## A comparison of minimum direct gaps among crystals that contain zirconium

This screening covered 14 crystals that contain zirconium. Their minimum direct gaps were computed with HSE06@PBE in GPAW 26.7.0 and are collected in the table. The atomic positions and cell shapes had already been relaxed with PBE, not with the method used for these calculations. The mean atomic mass is not a calculated result. It follows directly from the chemical formula.

```
crystal,structure,minimum direct gap (eV),mean atomic mass (u)
ZrHfSe4,P4/nbm,1.3,97.60
ZrHf3S8,Pmm2,1.8,73.60
ZrPb2O6,C222,3.0,66.85
Zr3HfS8,I-42m,2.2,59.05
Zr3HfS8,Pmm2,2.0,59.05
K2ZrWCl6,P-3m1,1.0,56.60
ZrS2,P4_2/nmc,2.0,51.78
SrZr2SnO6,Pmm2,4.2,48.48
Zr3HfO8,I-42m,6.2,48.35
ZrHfGe2O8,P2,5.2,45.25
CaZr2SnO6,P4/mmm,4.0,43.72
ZrGeO4,P2_12_12,4.5,37.98
BaZrAl2O6,Imm2,5.2,37.85
MgZrF6,Fm-3m,9.5,28.69
```

The minimum direct gap ranges from 1.0 eV for K2ZrWCl6 to 9.5 eV for MgZrF6. Crystals with a higher mean atomic mass tend to have a smaller minimum direct gap, though not without exceptions. The trend has exceptions. ZrPb2O6 has a higher mean atomic mass than K2ZrWCl6 (66.85 u against 56.60 u), yet its minimum direct gap, 3.0 eV, is larger than that of K2ZrWCl6, 1.0 eV.